# Table of Young's modulus and elastic constant C33 for crystals of space group R-3m

Here we list 9 crystals of space group R-3m together with their Young's modulus and elastic constant C33. The values are results of MACE-MPA-0+D3(BJ) calculations that we run in MACE.

| crystal | Young's modulus (GPa) | C33 (GPa) |
|---|---|---|
| AlGaAu2O4 | 164.5 | 401.1 |
| Zn2AlGa3O8 | 204.7 | 312.8 |
| GaCuS2 | 57.9 | 294.9 |
| NaCoO2 | 156.6 | 148.2 |
| Bi2Te3 | 47.6 | 52.4 |
| Bi2Se3 | 42.4 | 40.5 |
| NaLaTe2 | 45.1 | 38.2 |
| RbKSn2O3 | 43.9 | 34.3 |
| Bi2S3 | 43.5 | 27.3 |

Most crystals that have a higher Young's modulus also show a higher elastic constant C33. Compare RbKSn2O3 with Bi2Se3: RbKSn2O3 has the higher Young's modulus, 43.9 GPa against 42.4 GPa, while its elastic constant C33 of 34.3 GPa is lower than the 40.5 GPa of Bi2Se3.

Of all crystals in the table, AlGaAu2O4 has the highest elastic constant C33 (401.1 GPa) and Bi2S3 the lowest (27.3 GPa). Each step down the group in Bi2S3 27.3 GPa, Bi2Se3 40.5 GPa, Bi2Te3 52.4 GPa brings a rise in the elastic constant C33.